### Calculated substitution energy and change in volume per atom of point defects in crystals that contain antimony

Each of the 8 point defects in crystals that contain antimony below appears with its substitution energy and change in volume per atom, computed with r2SCAN in VASP.

\begin{tabular}{lrrrr}
\hline
crystal & crystal structure & defect & substitution energy (eV) & change in volume (\%) \\
\hline
AlIn2SbAs2 & P3m1 & Ge-doped, cell of 24 atoms & 1.5 & 0.8 \\
InSb & Cmcm & Ge-doped, cell of 24 atoms & 0.7 & -1.3 \\
Pa3Sb4 & I-43d & Hf-doped, cell of 28 atoms & 0.7 & -1.1 \\
AlIn4Sb4As & R3m & Cd-doped, cell of 30 atoms & 0.6 & -0.5 \\
AuSb2 & Pa-3 & P-doped, cell of 24 atoms & 0.5 & -1.9 \\
AlInSbN & R3m & Ge-doped, cell of 28 atoms & 0.2 & -2.3 \\
ZnHgSn2Sb4 & I-4 & In-doped, cell of 32 atoms & -0.2 & -0.3 \\
SnSb & rock salt & Mg-doped, cell of 32 atoms & -0.4 & -0.6 \\
\hline
\end{tabular}

Sorting the entries by substitution energy gives no recognizable pattern in the change in volume per atom. The defects are neutral, and their energies are for atoms exchanged with the pure elements.